Electron affinity and ionisation energy of selected films with (001) faces

The following table summarizes calculated electron affinity and ionisation energy for 12 films with (001) faces. The calculations employed PBEsol as implemented in CP2K 2026.2.

| crystal | crystal structure | film | electron affinity (eV) | ionisation energy (eV) |
|---|---|---|---|---|
| TiO2(001) | C2/m | 12.5 Å | 4.585 | 7.1 |
| NbInO4(001) | P2/c | 10.3 Å | 4.142 | 6.8 |
| MgWO4(001) | P2/c | 9.9 Å | 4.017 | 7.2 |
| GeTe(001) | P4/nmm | 8.8 Å | 4.006 | 4.3 |
| ScN(001) | rock salt | 6.7 Å | 3.526 | 3.6 |
| Si(001) | diamond | 5.4 Å, H-capped | 3.310 | 5.4 |
| TaAlO4(001) | C2/m | 12.3 Å | 3.128 | 7.0 |
| Sr10Br2N5F3(001) | – | 13 Å, Br at the surface | 2.931 | 4.1 |
| Sr2TiO4(001) | I4/mmm | 18.8 Å | 2.051 | 4.1 |
| Sr10N5Cl2F3(001) | – | 13 Å, Cl at the surface | 2.001 | 3.3 |
| HfO2(001) | I4_1/amd | 5.2 Å | 1.932 | 6.0 |
| ZrNF(001) | P2_1/c | 7.9 Å | 1.341 | 3.1 |

The highest ionisation energy in the table, 7.2 eV, belongs to MgWO4(001), and the lowest, 3.1 eV, to ZrNF(001). Crystals with a higher ionisation energy tend to have a larger electron affinity. One departure from the trend concerns HfO2(001) and ScN(001): the ionisation energy of HfO2(001) is higher (6.0 eV versus 3.6 eV), yet its electron affinity (1.932 eV) is smaller than that of ScN(001) (3.526 eV). Similarly, TaAlO4(001) and GeTe(001) depart from the trend: although the ionisation energy of TaAlO4(001) is higher (7.0 eV compared with 4.3 eV), its electron affinity is smaller (3.128 eV versus 4.006 eV). The mean ionisation energy is 3.5 eV for the 4 crystals that contain nitrogen and 6.0 eV for all others.